## Table of maximum zone-centre phonon frequency without LO shift, minimum optical phonon frequency and Young's modulus for crystals of space group Cm

This table gives the maximum zone-centre phonon frequency without LO shift, minimum optical phonon frequency and Young's modulus of 15 crystals of space group Cm, as obtained from MACE-MPA-0+D3(BJ) calculations carried out in MACE 0.3.16. The column with the mean atomic mass contains no calculated values. These follow from the formula of each crystal.

| crystal | max. phonon at Γ, no LO shift (cm⁻¹) | mean atomic mass (u) | min. optical phonon at Γ (cm⁻¹) | Young's modulus (GPa) |
|---|---|---|---|---|
| Ga6SbAsP4 | 370.1 | 61.58 | 67.83 | 105.5 |
| Bi3SbTe5Se | 166.9 | 146.57 | 38.57 | 42.6 |
| Al2GaIn2As5 | 349.8 | 72.79 | 51.53 | 72.4 |
| Cd4HgS5 | 283.8 | 81.05 | 27.02 | 34.5 |
| ZrTi5N4O6 | 693.3 | 30.16 | 100.98 | 187.9 |
| Ga2In4Sb3P3 | 330.7 | 88.08 | 35.97 | 61.6 |
| Sb4AsTe4Br | 178.1 | 115.23 | 40.46 | 35.1 |
| Cd4HgSe5 | 178.2 | 104.51 | 21.65 | 30.2 |
| Cd4HgTe5 | 148.4 | 128.82 | 23.04 | 30.4 |
| Ba2SrTi3O9 | 791.2 | 43.32 | 100.98 | 173.3 |
| HfIn2GeO7 | 882.1 | 53.89 | 73.50 | 102.7 |
| Sc3Al4GaN8 | 746.2 | 26.54 | 110.86 | 180.0 |
| WMoTe4 | 242.6 | 131.70 | 68.03 | 54.4 |
| ZrHf3Se2S6 | 323.5 | 81.42 | 23.34 | 62.4 |
| W3MoSe2S6 | 426.2 | 83.15 | 79.68 | 107.6 |

The maximum zone-centre phonon frequency without LO shift is highest for HfIn2GeO7 (882.1 cm⁻¹) and lowest for Cd4HgTe5 (148.4 cm⁻¹). Looking down the table, one sees that the mean atomic mass mostly runs opposite to the maximum zone-centre phonon frequency without LO shift: crystals with a higher maximum zone-centre phonon frequency without LO shift usually have a lower mean atomic mass. The trend does not hold for Ga2In4Sb3P3 and Cd4HgS5. Although Ga2In4Sb3P3 has the higher maximum zone-centre phonon frequency without LO shift of the two (330.7 cm⁻¹ against 283.8 cm⁻¹), its mean atomic mass is higher than that of Cd4HgS5 (88.08 u against 81.05 u). Consider Cd4HgS5 283.8 cm⁻¹, Cd4HgSe5 178.2 cm⁻¹, Cd4HgTe5 148.4 cm⁻¹. Here one element is exchanged for the one below it in the same group, and each exchange lowers the maximum zone-centre phonon frequency without LO shift.